## Table of density, Poisson's ratio, transverse speed of sound and volume per atom for crystals that contain molybdenum

For each of 10 crystals that contain molybdenum, the density, Poisson's ratio, transverse speed of sound and volume per atom were calculated with SevenNet-0 in SevenNet and entered in the table below.

| crystal | density (g/cm³) | Poisson's ratio | transverse speed of sound (km/s) | volume per atom (Å³) |
|---|---|---|---|---|
| FeMo7 (Im-3m) | 9.766 | 0.4666 | 1.315 | 15.46 |
| NbMo2 (Fmmm) | 9.439 | 0.4312 | 1.817 | 16.70 |
| Nb3Pt2Mo3 (R32) | 11.889 | 0.4148 | 1.872 | 16.70 |
| ZrHfWMo3 (R3m) | 11.146 | 0.4104 | 1.849 | 18.41 |
| TaRh6Mo (P-6m2) | 12.620 | 0.3924 | 2.132 | 14.71 |
| Co2Ru3Mo3 (R32) | 10.627 | 0.3867 | 2.448 | 13.85 |
| CrNi2Mo (P4/mmm) | 8.982 | 0.3703 | 2.916 | 12.26 |
| ZrHfMo2N4 (Pmm2) | 9.682 | 0.3633 | 3.058 | 11.10 |
| Ta2Nb2WMoP6 (Amm2) | 9.077 | 0.3413 | 2.772 | 15.45 |
| VW2MoC4 (Pmm2) | 11.436 | 0.3353 | 3.371 | 10.21 |

Sorting the table by transverse speed of sound shows the Poisson's ratio decreasing for the most part. A departure from this is found for Nb3Pt2Mo3 and ZrHfWMo3. Although the transverse speed of sound of Nb3Pt2Mo3 is higher (1.872 km/s versus 1.849 km/s), its Poisson's ratio is higher (0.4148 versus 0.4104). The transverse speed of sound ranges from 1.315 km/s for FeMo7 to 3.371 km/s for VW2MoC4.